The table below lists the outward shift of the neighbours and maximum shift of a host atom of 13 point defects in crystals that contain silicon, all calculated with PET-OMAD-S in UPET 0.3.1.

```
crystal   crystal structure                                                     defect  mean outward shift of neighbours (Å)  max. shift of a host atom (Å)
SiGe3                P2_1/m                        Ge-on-Si antisite, cell of 32 atoms                                  0.04                          0.040
SiGe4Sn                Imm2                        Ge-on-Si antisite, cell of 30 atoms                                  0.04                          0.041
NbW2Si6                C222  Si vacancy (next to 3 Nb, 5 Si and 2 W), cell of 35 atoms                                 -0.03                          0.126
Si3Sn                    R3          Si-on-Sn antisite (site 3 of 3), cell of 24 atoms                                 -0.17                          0.178
Si4Ge                   R3m                 Si vacancy (site 4 of 8), cell of 39 atoms                                 -0.48                          1.103
NiRuSiGe               P2_1                        Si-on-Ru antisite, cell of 32 atoms                                  0.01                          0.270
Si3C                  P-4m2                                C vacancy, cell of 31 atoms                                 -0.18                          0.293
Si7Ge3                  R3m                 Si vacancy (site 7 of 7), cell of 29 atoms                                 -0.41                          0.698
HfTaSi2                R-3m                        Ta-on-Hf antisite, cell of 28 atoms                                 -0.08                          0.166
HfTi3Si4                 Pm                 Si vacancy (site 1 of 4), cell of 31 atoms                                 -0.03                          0.117
Si2GeSn                Pmm2                Si vacancy (next to 4 Ge), cell of 23 atoms                                 -0.28                          0.459
Ti2SiGe              P2_1/m                 Ti vacancy (site 4 of 4), cell of 31 atoms                                 -0.08                          0.152
RuSi              CsCl type                               Ru vacancy, cell of 31 atoms                                 -0.11                          0.105
```

Crystals with a larger maximum shift of a host atom tend to have a smaller outward shift of the neighbours, though there are exceptions. Exceptions exist. For the Si-on-Ru antisite in NiRuSiGe, the maximum shift of a host atom is 0.270 Å and the outward shift of the neighbours 0.01 Å, for the Ru vacancy in RuSi they are 0.105 Å and -0.11 Å, so the maximum shift of a host atom of the Si-on-Ru antisite in NiRuSiGe is larger while its outward shift of the neighbours is larger.